This section turns to 9 crystals of space group P4/mmm that contain tungsten, whose density, longitudinal speed of sound and shear modulus were computed with PET-OMat-S as implemented in UPET and are listed in the table that follows. The column of mean atomic masses stands apart from the rest, as these values follow from the formula rather than from the calculations.

| crystal | density (g/cm³) | longitudinal speed of sound (km/s) | mean atomic mass (u) | shear modulus (GPa) |
|---|---|---|---|---|
| NbWC2 | 11.42 | 6.83 | 75.2 | 162.8 |
| VAl2Fe4W | 8.81 | 6.50 | 64.0 | 113.3 |
| TaWC2 | 14.86 | 6.15 | 97.2 | 166.4 |
| TiCo6W | 10.58 | 5.95 | 73.2 | 123.5 |
| TiAl2Co4W | 8.53 | 5.95 | 65.2 | 86.4 |
| WMo3 | 12.33 | 5.85 | 117.9 | 121.4 |
| TiRu2W | 12.18 | 5.68 | 108.5 | 107.9 |
| CoWSi2 | 9.73 | 5.60 | 74.7 | 74.9 |
| TiCu2W | 10.58 | 4.82 | 89.7 | 58.6 |

Of all the crystals listed, NbWC2 shows the highest longitudinal speed of sound (6.83 km/s), while the lowest longitudinal speed of sound belongs to TiCu2W (4.82 km/s). The shear modulus and the longitudinal speed of sound broadly move together in this set, so that crystals with a higher shear modulus mostly show a higher longitudinal speed of sound as well. TiCo6W runs against this tendency: its shear modulus of 123.5 GPa is higher than that of VAl2Fe4W (113.3 GPa), yet its longitudinal speed of sound, 5.95 km/s, is lower than the 6.50 km/s found for VAl2Fe4W. For the 4 crystals that contain titanium, the longitudinal speed of sound averages 5.60 km/s, whereas for the remaining crystals it averages 6.19 km/s.